# Work function and density of states near the Fermi level for a set of films with (11-20) faces that contain nitrogen

The table lists the work function and density of states near the Fermi level of 8 films with (11-20) faces that contain nitrogen, as calculated with PBEsol in VASP 6.6.1. Prior to these calculations, the structures were relaxed with PBE.

```
crystal           crystal structure   film  work function (eV)  DOS within 0.2 eV of the Fermi level (states/eV per atom)
TaWN2(11-20)                  P-6m2  8.7 Å               4.524                                                      0.357
MoN(11-20)                  WC type  7.2 Å               4.415                                                      0.674
NbN(11-20)                  WC type  5.9 Å               4.075                                                      0.624
HfNbN2(11-20)                 P-6m2  9.1 Å               4.042                                                      0.505
NbVN2(11-20)                   P3m1  7.8 Å               3.956                                                      0.562
Ti2CN(11-20)                   R-3m  9.1 Å               3.721                                                      0.468
ZrHfTi2N4(11-20)               R-3m  7.8 Å               3.069                                                      0.539
HfMoN2(11-20)                 P-6m2  9.1 Å               2.985                                                      0.556
```

The highest density of states near the Fermi level in the table is found for MoN(11-20) (0.674 states/eV per atom), the lowest for TaWN2(11-20) (0.357 states/eV per atom). The density of states near the Fermi level shows no clear dependence on the work function among these crystals.